## Ionisation energy, minimum direct gap and electron affinity of films that contain phosphorus

Here are the ionisation energy, minimum direct gap and electron affinity of 11 films that contain phosphorus, as obtained from LDA calculations with SIESTA. All geometries come from an earlier relaxation with r2SCAN.

| crystal | crystal structure | film | ionisation energy (eV) | minimum direct gap (eV) | electron affinity (eV) |
|---|---|---|---|---|---|
| Ba2Sr2P2O(100) | I4/mmm | 4.8 Å | 1.78 | 1.53 | 0.3 |
| Ga2In3As3P2(11-20) | R3m | 6.2 Å | 5.22 | 0.65 | 4.7 |
| Al2PN(11-20) | P3m1 | 5.2 Å | 5.41 | 1.54 | 4.1 |
| GaIn2AsP2(010) | Cc | 6.2 Å | 5.34 | 0.84 | 4.8 |
| In2AsP(11-20) | R3m | 6.3 Å | 5.22 | 0.83 | 4.7 |
| Ga5P4N(100) | Imm2 | 7.4 Å | 5.50 | 1.56 | 4.1 |
| Al3GaInP5(11-20) | R3m | 7.8 Å | 5.56 | 1.52 | 4.2 |
| AlGaPN(11-20) | P3m1 | 8.7 Å | 5.09 | 0.67 | 4.4 |
| GaP(11-20) | wurtzite | 5.7 Å | 5.73 | 1.38 | 4.7 |
| Ga3Sb2P(100) | Imm2 | 4.2 Å | 5.14 | 1.52 | 3.9 |
| Al5SbAs3P(11-20) | R3m | 8.1 Å | 5.21 | 1.26 | 4.2 |

The extremes of the minimum direct gap are Ga5P4N(100) at 1.56 eV and Ga2In3As3P2(11-20) at 0.65 eV. There is a tendency for the minimum direct gap to be smaller where the electron affinity is larger. GaIn2AsP2(010) and Ga2In3As3P2(11-20) go against this: the electron affinity of GaIn2AsP2(010) is larger (4.8 eV against 4.7 eV), yet its minimum direct gap is larger (0.84 eV against 0.65 eV). The same happens with Ga5P4N(100) and Ba2Sr2P2O(100). Although Ga5P4N(100) has the larger electron affinity, 4.1 eV against 0.3 eV, its minimum direct gap of 1.56 eV is larger than that of Ba2Sr2P2O(100), which is 1.53 eV. The 4 crystals that contain arsenic have a mean minimum direct gap of 0.90 eV, against 1.39 eV for the rest.